# Computed band gap and mean nearest-neighbour distance for a set of films with (001) faces that contain oxygen

The table below lists the band gap and mean nearest-neighbour distance of 10 films with (001) faces that contain oxygen. All values were calculated with r2SCAN in VASP 6.6.1.

| crystal | crystal structure | film | band gap (eV) | mean nearest-neighbour distance (Å) |
|---|---|---|---|---|
| CsO2(001) | I4/mmm | 17.9 Å | 0.00 | 1.87 |
| BaCuO2(001) | Cmcm | 6.0 Å | 0.00 | 2.06 |
| Cd4HgO5(001) | I4/m | 9.4 Å | 0.00 | 2.33 |
| Sr2VO4(001) | I4/mmm | 6.3 Å | 0.00 | 2.14 |
| Hf2N2O(001) | C2/c | 9.6 Å | 0.96 | 2.03 |
| GeSnO4(001) | I4_1/a | 5.4 Å | 1.99 | 1.83 |
| TiO2(001) | I4_1/amd | 4.8 Å | 2.21 | 1.92 |
| GeO2(001) | P4_12_12 | 5.4 Å | 2.73 | 1.70 |
| TaAlO4(001) | P2/c | 4.9 Å | 3.18 | 1.83 |
| NaBrO3(001) | P2_13 | 10.0 Å | 4.96 | 1.80 |

In this table, a larger band gap mostly goes along with a smaller mean nearest-neighbour distance. CsO2(001) and Hf2N2O(001) are one counterexample. The band gap of Hf2N2O(001) (0.96 eV) is larger than that of CsO2(001) (0.00 eV), but the mean nearest-neighbour distance of Hf2N2O(001) (2.03 Å) is larger than that of CsO2(001) (1.87 Å).